Values of change in volume per atom and distance to the site's neighbours are given for 18 point defects in crystals that contain selenium. They were obtained from rev-vdW-DF2 calculations run in CP2K.

```json
[
  {"crystal": "InSe", "crystal structure": "R3m", "defect": "12.5% Pd", "change in volume (%)": -6.56, "mean distance to neighbours (Å)": 2.702},
  {"crystal": "Pb5Se4S", "crystal structure": "Immm", "defect": "25% P", "change in volume (%)": -3.64, "mean distance to neighbours (Å)": 2.988},
  {"crystal": "Sn2Pb3Se4S", "crystal structure": "Cm", "defect": "16.7% In", "change in volume (%)": -1.63, "mean distance to neighbours (Å)": 3.012},
  {"crystal": "ZrSnSe3S", "crystal structure": "P3m1", "defect": "As-doped, −1% biaxial strain in the (0001) plane, cell of 24 atoms", "change in volume (%)": -1.60, "mean distance to neighbours (Å)": 2.730},
  {"crystal": "MoSeS", "crystal structure": "P6_3mc", "defect": "P-doped, +1.5% biaxial strain in the (0001) plane, cell of 24 atoms", "change in volume (%)": -1.44, "mean distance to neighbours (Å)": 2.418},
  {"crystal": "In2TeSe", "crystal structure": "R3m", "defect": "As-doped, cell of 28 atoms", "change in volume (%)": -1.12, "mean distance to neighbours (Å)": 2.682},
  {"crystal": "HfSnSe4", "crystal structure": "P-3m1", "defect": "In-doped, cell of 24 atoms", "change in volume (%)": -0.63, "mean distance to neighbours (Å)": 2.788},
  {"crystal": "ZrHfTa2Se8", "crystal structure": "P2/m", "defect": "12.5% As", "change in volume (%)": -0.58, "mean distance to neighbours (Å)": 2.632},
  {"crystal": "ZrSnSe4", "crystal structure": "P-3m1", "defect": "25% In", "change in volume (%)": -0.43, "mean distance to neighbours (Å)": 2.797},
  {"crystal": "ZrHfSe4", "crystal structure": "P-3m1", "defect": "4.17% Sb", "change in volume (%)": -0.07, "mean distance to neighbours (Å)": 2.889},
  {"crystal": "PtSeS", "crystal structure": "P-3m1", "defect": "In-doped, cell of 24 atoms", "change in volume (%)": 0.06, "mean distance to neighbours (Å)": 2.667},
  {"crystal": "Ga2CdSe4", "crystal structure": "I-4", "defect": "10% Si, −0.5% biaxial strain in the (001) plane", "change in volume (%)": 0.49, "mean distance to neighbours (Å)": 2.336},
  {"crystal": "Pt3Se4S2", "crystal structure": "P3m1", "defect": "Sb-doped, cell of 36 atoms", "change in volume (%)": 0.68, "mean distance to neighbours (Å)": 2.686},
  {"crystal": "Mo4TeSe3S4", "crystal structure": "Pm", "defect": "25% Nb", "change in volume (%)": 1.16, "mean distance to neighbours (Å)": 2.491},
  {"crystal": "GeSn4Se5S5", "crystal structure": "P3m1", "defect": "20% Cl", "change in volume (%)": 1.35, "mean distance to neighbours (Å)": 2.894},
  {"crystal": "Se", "crystal structure": "P3_121", "defect": "Bi-doped, cell of 27 atoms", "change in volume (%)": 1.40, "mean distance to neighbours (Å)": 2.788},
  {"crystal": "TaMoSe2S2", "crystal structure": "P3m1", "defect": "Sb-doped, cell of 24 atoms", "change in volume (%)": 1.41, "mean distance to neighbours (Å)": 2.812},
  {"crystal": "SiSe2", "crystal structure": "Ibam", "defect": "10% Sn", "change in volume (%)": 1.98, "mean distance to neighbours (Å)": 2.590}
]
```

The distance to the site's neighbours does not follow the change in volume per atom in any consistent way here. Crystals that contain tin (5 in the table) average 2.844 Å in distance to the site's neighbours, against 2.668 Å for the others.